**A look at density and maximum zone-centre phonon frequency without LO shift in crystals that contain silver**

For 14 crystals that contain silver, the density and maximum zone-centre phonon frequency without LO shift listed here come from calculations with MACE-MPA-0, carried out in MACE 0.3.16. Unlike the other columns, the mean atomic mass needs no calculation of this kind, since it comes straight from the formula.

<table>
<tr><th>crystal</th><th>structure</th><th>density (g/cm³)</th><th>mean atomic mass (u)</th><th>max. phonon at Γ, no LO shift (cm⁻¹)</th></tr>
<tr><td>CsRbAgAuCl6</td><td>F-43m</td><td>4.38</td><td>73.6</td><td>241</td></tr>
<tr><td>In2Cu3Ag</td><td>Amm2</td><td>8.89</td><td>88.0</td><td>174</td></tr>
<tr><td>AlAgSn2O6</td><td>P4/mmm</td><td>6.07</td><td>46.8</td><td>772</td></tr>
<tr><td>TiCuAgRu</td><td>P4mm</td><td>8.79</td><td>80.1</td><td>198</td></tr>
<tr><td>AlAg3</td><td>Cu3Au type</td><td>8.47</td><td>87.6</td><td>179</td></tr>
<tr><td>GaInAg2O4</td><td>C2/m</td><td>6.89</td><td>58.0</td><td>568</td></tr>
<tr><td>Cu5AgSn2</td><td>Pmm2</td><td>8.99</td><td>82.9</td><td>187</td></tr>
<tr><td>AgH</td><td>wurtzite</td><td>7.88</td><td>54.4</td><td>960</td></tr>
<tr><td>Ag2PtSn</td><td>F-43m</td><td>12.03</td><td>132.4</td><td>134</td></tr>
<tr><td>Al4Ag3</td><td>R3m</td><td>6.08</td><td>61.6</td><td>258</td></tr>
<tr><td>InAgAuPd3</td><td>P3m1</td><td>11.96</td><td>123.2</td><td>158</td></tr>
<tr><td>InAgSO</td><td>P3m1</td><td>5.51</td><td>67.7</td><td>324</td></tr>
<tr><td>InAg</td><td>CsCl type</td><td>8.70</td><td>111.3</td><td>86</td></tr>
<tr><td>InCuAgAu</td><td>F-43m</td><td>11.50</td><td>120.8</td><td>148</td></tr>
</table>

- Of all the crystals listed, AgH has the highest maximum zone-centre phonon frequency without LO shift, namely 960 cm⁻¹, and InAg the lowest, namely 86 cm⁻¹.
- There is a general trend linking the two properties. Crystals whose maximum zone-centre phonon frequency without LO shift is higher mostly have a mean atomic mass that is lower.
- The comparison between InAgAuPd3 and InAg breaks the pattern. The maximum zone-centre phonon frequency without LO shift is 158 cm⁻¹ for InAgAuPd3 and 86 cm⁻¹ for InAg, but the mean atomic mass of InAgAuPd3, 123.2 u, is higher than the 111.3 u found for InAg.
- Among the 3 entries that contain oxygen, the mean maximum zone-centre phonon frequency without LO shift is 555 cm⁻¹, while for the others it is 248 cm⁻¹.